**Densities of crystals that contain nitrogen**

For 15 crystals that contain nitrogen we calculated the densities with PBE, using the unnamed plane-wave code, and collected the results in the table below. The mean atomic mass is included for reference. It follows from the formula and involves no calculation of the crystal.

```
crystal     structure  density (g/cm³)  mean atomic mass (u)
BN               Pmmm             3.27                    12
PN2            rutile             4.15                    20
Sc5Al11N16         Cm             3.29                    23
Si7N           P6_3mc             2.54                    26
Sc2AlN2          P6mm             2.88                    29
Ti16N15O        Im-3m             5.36                    31
VN          rock salt             6.18                    32
Al3Ga4N7           P1             4.35                    33
Mn3SiN          Pm-3m             6.68                    41
Ti2WN3            R32             9.04                    54
Zr2ZnN2        P4/mmm             6.03                    55
Zn2SnN2         P-6m2             6.28                    55
Y2N             Pn-3m             4.39                    64
TaRhN2         P4/mmm            12.21                    78
GaIn3Sb2N2       Cmm2             6.23                    86
```

Of the crystals listed, TaRhN2 has the highest density (12.21 g/cm³) and Si7N the lowest (2.54 g/cm³). Across the table, a higher density tends to go with a higher mean atomic mass.

Mn3SiN and Y2N are an example where the tendency fails: the density of Mn3SiN is higher (6.68 g/cm³ against 4.39 g/cm³), and still its mean atomic mass, 41 u, is lower than the 64 u found for Y2N. With a volume per atom of 24.2 Å³ against 10.3 Å³, Y2N is less dense than Mn3SiN even though its atoms are heavier on average. Averaging the density over the 3 crystals that contain aluminium gives 3.51 g/cm³. The same average over the other crystals gives 6.03 g/cm³. Compare VN and GaIn3Sb2N2. Their densities, 6.18 g/cm³ and 6.23 g/cm³, are close, while their mean atomic masses are not: 32 u for VN, 86 u for GaIn3Sb2N2.